Crystals of two elements: Fermi velocity and volume per atom

Listed: 8 crystals of two elements, with their Fermi velocity and volume per atom from PBEsol calculations in ABINIT 10.8.3. Unlike the other columns, the mean atomic mass is not a result of the calculations but of the formula.

```
crystal     structure  mean Fermi velocity (×10⁵ m/s)  mean atomic mass (u)  volume per atom (Å³)
HfTi           P4/mmm                           3.758                113.18                  19.2
FePd        CsCl type                           2.816                 81.13                  13.5
TiSi        rock salt                           3.515                 37.98                  16.0
In2Pt    antifluorite                          11.450                141.57                  21.6
TiPd        CsCl type                           3.614                 77.14                  15.4
WP          NiAs type                           7.073                107.41                  14.2
AlGe             Cmmm                          13.796                 49.81                  17.4
InSi            I-4m2                          10.405                 71.45                  20.6
```

The Fermi velocity is highest for AlGe (13.796 ×10⁵ m/s) and lowest for FePd (2.816 ×10⁵ m/s). Volume per atom and Fermi velocity mostly rise together: a larger volume per atom usually means a higher Fermi velocity.

This does not hold for TiSi and WP. The volume per atom of TiSi, 16.0 Å³, exceeds the 14.2 Å³ of WP, but the Fermi velocity of TiSi is lower: 3.515 ×10⁵ m/s against 7.073 ×10⁵ m/s. Mean Fermi velocity: 3.629 ×10⁵ m/s for the 3 crystals that contain titanium, 9.108 ×10⁵ m/s for the rest.